### Computed elastic constant C33, elastic constant C44 and Poisson's ratio across crystals that contain zirconium

Below are 12 crystals that contain zirconium with their elastic constant C33, elastic constant C44 and Poisson's ratio. Each value was computed in the unnamed code at the PBEsol level.

| crystal | C33 (GPa) | C44 (GPa) | Poisson's ratio |
|---|---|---|---|
| ZrHfO4 (I-4m2) | 223 | 21.49 | 0.395 |
| ZrTiCo2Bi2 (P-4m2) | 255 | 46.70 | 0.299 |
| ZrVSiC (P4/mmm) | 294 | 50.49 | 0.279 |
| MgZr2Ti (P4/mmm) | 95 | 53.09 | 0.296 |
| ZrTiAg (P4/nmm) | 191 | 55.82 | 0.338 |
| ZrTiCo2Sb2 (P-4m2) | 291 | 69.70 | 0.270 |
| ZrWSi (P3m1) | 247 | 78.27 | 0.393 |
| Zr2GaC (P6_3/mmc) | 236 | 87.19 | 0.224 |
| ZrNiGe2 (P4/nmm) | 192 | 100.13 | 0.255 |
| ZrHf2NbN4 (P4/mmm) | 616 | 115.62 | 0.261 |
| ZrTi2VN4 (P4/mmm) | 582 | 139.02 | 0.240 |
| Zr2TaC2N (P3m1) | 475 | 204.67 | 0.227 |

In most cases, where the Poisson's ratio is higher, the elastic constant C44 is lower. Not all pairs follow the trend. ZrWSi has a higher Poisson's ratio than ZrVSiC (0.393 vs. 0.279). Its elastic constant C44 is higher, though: 78.27 GPa vs. 50.49 GPa. The elastic constant C44 spans from 21.49 GPa for ZrHfO4 to 204.67 GPa for Zr2TaC2N.